Calculated values, r2SCAN in the unnamed plane-wave code: gap between filled and empty levels, outward shift of the neighbours, defect formation energy and maximum shift of a host atom for 7 point defects in crystals that contain aluminium, one row per crystal.

| crystal | crystal structure | defect | gap between filled and empty levels (eV) | mean outward shift of neighbours (Å) | defect formation energy (eV) | max. shift of a host atom (Å) |
|---|---|---|---|---|---|---|
| GaAl3As4 | Amm2 | Al-on-Ga antisite, cell of 64 atoms | 1.63 | -0.002 | -0.367 | 0.0 |
| Mg2Al3InO8 | Cm | O vacancy (site 7 of 8), cell of 55 atoms | 2.46 | -0.038 | 6.830 | 0.0 |
| Al2GaInO6 | R3 | Al-on-Ga antisite, cell of 40 atoms | 4.00 | -0.053 | -2.928 | 0.1 |
| Ga3AlN4 | P3m1 | N vacancy (site 3 of 4), cell of 31 atoms | 0.00 | -0.066 | 4.033 | 0.1 |
| Ba2AlSbO6 | P4/mmm | O vacancy (next to 2 Sb), cell of 29 atoms | 0.47 | -0.068 | 3.974 | 0.1 |
| Sc3AlGaN5 | Cm | Sc vacancy (site 2 of 3), cell of 29 atoms | 0.00 | 0.124 | 9.724 | 0.2 |
| Al2Ga4InP7 | R3m | P vacancy (site 1 of 7), cell of 41 atoms | 0.00 | -0.217 | 3.577 | 0.8 |

The 3 crystals that contain oxygen have a mean gap between filled and empty levels of 2.31 eV, the others one of 0.41 eV. Crystals with a larger gap between filled and empty levels mostly have a smaller maximum shift of a host atom, though not in every case. The Al-on-Ga antisite in Al2GaInO6 and the Al-on-Ga antisite in GaAl3As4 do not fit the trend: gap between filled and empty levels 4.00 eV against 1.63 eV, yet maximum shift of a host atom 0.1 Å against 0.0 Å, so the maximum shift of a host atom of the Al-on-Ga antisite in Al2GaInO6 is larger.